The table lists distance to the site's neighbours and change in volume per atom for 17 point defects in crystals that contain oxygen. All values are calculated with r2SCAN in the unnamed plane-wave code.

| crystal | crystal structure | defect | mean distance to neighbours (Å) | change in volume (%) |
|---|---|---|---|---|
| Sr3SiO | Imma | Sn-doped, cell of 40 atoms | 3.6188 | 0.9 |
| BaCaTi2O6 | Amm2 | Pb-doped, cell of 40 atoms | 2.8356 | −0.5 |
| PbTiO3 | P4mm | Re-doped, cell of 40 atoms | 2.4545 | 0.1 |
| CaO2 | C2/c | 5.56% Y | 2.3359 | 0.4 |
| MgSiO3 | R-3 | Sn-doped, cell of 70 atoms | 2.3351 | 2.7 |
| MgGeO3 | R-3 | Na-doped, cell of 40 atoms | 2.2259 | 1.6 |
| BaTiO3 | Amm2 | In-doped, cell of 40 atoms | 2.1562 | 2.0 |
| LuVO4 | I4_1/amd | 4.17% P | 2.1109 | 3.2 |
| VO2 | rutile | 12.5% F | 2.1050 | 2.7 |
| WO3 | P4/ncc | Sc-doped, cell of 32 atoms | 2.0301 | 5.9 |
| SrHfO3 | Pnma | 25% Ta | 2.0236 | −1.1 |
| Cd2SnO4 | Pbam | Ge-doped, cell of 28 atoms | 1.9491 | −2.4 |
| ZnO | R3m | 6.25% N | 1.9319 | −0.1 |
| MgZnO2 | P-4m2 | 25% Ga | 1.9113 | 1.8 |
| BaAl2O4 | P6_322 | Zn-doped, cell of 42 atoms | 1.8977 | 0.9 |
| CdO | P4_2/mnm | Ga-doped, cell of 32 atoms | 1.8766 | −1.9 |
| BaBe3O4 | P-62c | F-doped, cell of 64 atoms | 1.8050 | 0.5 |

Sn-doped Sr3SiO has the largest distance to the site's neighbours (3.6188 Å), and F-doped BaBe3O4 has the smallest distance to the site's neighbours (1.8050 Å). Change in volume per atom and distance to the site's neighbours show no clear relation in this table.